# Work function and mean nearest-neighbour distance of films with (010) faces

Using SIESTA, the work function and mean nearest-neighbour distance of the 10 films with (010) faces collected in this table were computed with LDA.

```
crystal        crystal structure                     film  work function (eV)  mean nearest-neighbour distance (Å)
Ga2GeSn3(010)                  –   8 Å, Ga at the surface                 4.1                                 2.70
MnFe2Co3(010)                  –  12 Å, Mn at the surface                 4.9                                 2.36
TiAl2(010)                  Cmmm                    6.0 Å                 4.2                                 2.70
Cu2GeSe3(010)               Imm2                   11.9 Å                 4.9                                 2.34
Fe2Co3W(010)                   –   12 Å, W at the surface                 4.9                                 2.39
ZrHf3O8(010)                Cmmm                    3.5 Å                 5.9                                 2.02
PdBiSb(010)                  P-1                   10.9 Å                 4.5                                 2.74
IrWO4(010)                  Cmmm                   10.0 Å                 4.7                                 1.94
VNi2(010)                   Immm                    5.3 Å                 4.4                                 2.43
TaWMo2(010)                    –    9 Å, W at the surface                 4.5                                 2.66
```

In most cases, a larger work function goes together with a smaller mean nearest-neighbour distance. An exception is MnFe2Co3(010): its work function (4.9 eV) is larger than that of IrWO4(010) (4.7 eV), yet its mean nearest-neighbour distance, 2.36 Å, is larger than that of IrWO4(010) (1.94 Å). Across the table, the work function ranges from 4.1 eV for Ga2GeSn3(010) to 5.9 eV for ZrHf3O8(010).